## Summary of degree of spin polarisation near the Fermi level, density of states near the Fermi level and maximum atomic spin moment in crystals that contain cobalt

The table lists the degree of spin polarisation near the Fermi level, density of states near the Fermi level and maximum atomic spin moment of 8 crystals that contain cobalt, calculated with PBEsol in VASP. Unlike the other columns, the mean atomic mass follows directly from the formula.

```
crystal              degree of spin polarisation (%)  mean atomic mass (u)  DOS within 0.2 eV of the Fermi level (states/eV per atom)  max. spin moment of an atom (μB)
Co2AgPd (P2/m)                                    75                    83                                                        1.2                               1.8
FeCo2Pd (I4/mmm)                                  69                    70                                                        1.0                               2.7
Co3PdPt2 (P3m1)                                   60                   112                                                        1.0                               1.9
Co2Cu3 (Immm)                                     54                    62                                                        0.7                               1.5
FeCo8Ni (P3m1)                                    54                    59                                                        1.0                               2.2
In2Co3Cu3Bi2 (Pmm2)                               34                   102                                                        0.5                               1.2
CoNiRu (P2_1/m)                                   16                    73                                                        1.5                               1.0
ScMnCo (Imma)                                      7                    53                                                        0.9                               0.9
```

Broadly, a larger maximum atomic spin moment goes with a higher degree of spin polarisation near the Fermi level in this set. Despite a maximum atomic spin moment of 2.2 μB, larger than the 1.8 μB of Co2AgPd, FeCo8Ni has a degree of spin polarisation near the Fermi level of 54 %, which is lower than the 75 % of Co2AgPd. Of all entries, FeCo2Pd has the largest maximum atomic spin moment, at 2.7 μB, and ScMnCo the smallest, at 0.9 μB. The 3 crystals that contain palladium have a mean maximum atomic spin moment of 2.1 μB, the others 1.4 μB.